This table contains 6 point defects in crystals that contain sulfur together with their maximum gap near the Fermi level, distance to the site's neighbours, change in volume per atom and substitution energy. None of the values were taken from elsewhere, since I calculated all of them with PBE+D3(BJ) in VASP.

| crystal | crystal structure | defect | max. gap near the Fermi level (eV) | mean distance to neighbours (Å) | change in volume (%) | substitution energy (eV) |
|---|---|---|---|---|---|---|
| MoSeS | P-6m2 | Al-doped, cell of 24 atoms | 0.56 | 2.417 | 0.841 | 2.83 |
| SnS2 | P6_3mc | As-doped, cell of 24 atoms | 0.40 | 2.736 | 0.520 | 2.05 |
| HfSeS | P3m1 | P-doped, +1.5% biaxial strain in the (0001) plane, cell of 27 atoms | 0.49 | 2.555 | -1.587 | 2.48 |
| WMo3S8 | Pmm2 | Se-doped, cell of 24 atoms | 0.77 | 2.523 | 0.941 | 0.55 |
| HfS2 | CdI2 type | I-doped, −3% biaxial strain in the (0001) plane, cell of 27 atoms | 0.61 | 2.886 | 3.062 | 0.89 |
| WMoS4 | R3m | As-doped, +1% biaxial strain in the (0001) plane, cell of 24 atoms | 0.28 | 2.536 | -1.624 | 2.03 |

When I compared the change in volume per atom with the maximum gap near the Fermi level, a larger change in volume per atom was most of the time linked to a larger maximum gap near the Fermi level. I noticed at least one case that does not fit. With 0.520 %, the change in volume per atom of As-doped SnS2 is larger than the -1.587 % of P-doped HfSeS, but the maximum gap near the Fermi level of As-doped SnS2 is smaller, at 0.40 eV against 0.49 eV. I found the largest change in volume per atom for I-doped HfS2, at 3.062 %, while the smallest belongs to As-doped WMoS4, at -1.624 %. For the defects, which are neutral, the energies are calculated with the pure elements as the source and sink of atoms.